# Net spin moment per atom and density of states near the Fermi level of films with (111) faces that contain platinum

Here are 8 films with (111) faces that contain platinum. For each I give the net spin moment per atom and density of states near the Fermi level as I calculated them at the r2SCAN level with the unnamed plane-wave code. The crystal structures I started from were relaxed with PBEsol.

```
crystal         crystal structure                    film  net moment per atom (μB)  DOS within 0.2 eV of the Fermi level (states/eV per atom)
Fe6NiPt(111)                    –  8 Å, Ni at the surface                     2.336                                                      1.088
Fe3Pt(111)             Cu3Au type                   8.5 Å                     2.321                                                      1.102
Fe6PdPt(111)                    –  8 Å, Pd at the surface                     2.305                                                      1.079
Fe6AuPt(111)                    –  8 Å, Au at the surface                     2.246                                                      1.048
MnPt3(111)             Cu3Au type                  20.1 Å                     1.157                                                      0.709
Fe2Ni3Pt3(111)                  –  8 Å, Pt at the surface                     1.152                                                      0.547
Ni6CuPt(111)                    –  8 Å, Pt at the surface                     0.602                                                      0.948
Ti2Co3Pt3(111)                  –  8 Å, Pt at the surface                     0.407                                                      0.682
```

Where the net spin moment per atom is larger, the density of states near the Fermi level is mostly higher as well. Compare Fe6NiPt(111) with Fe3Pt(111). The net spin moment per atom of Fe6NiPt(111) is 2.336 μB, that of Fe3Pt(111) 2.321 μB, but the density of states near the Fermi level of Fe6NiPt(111), 1.088 states/eV per atom, is lower than that of Fe3Pt(111), 1.102 states/eV per atom.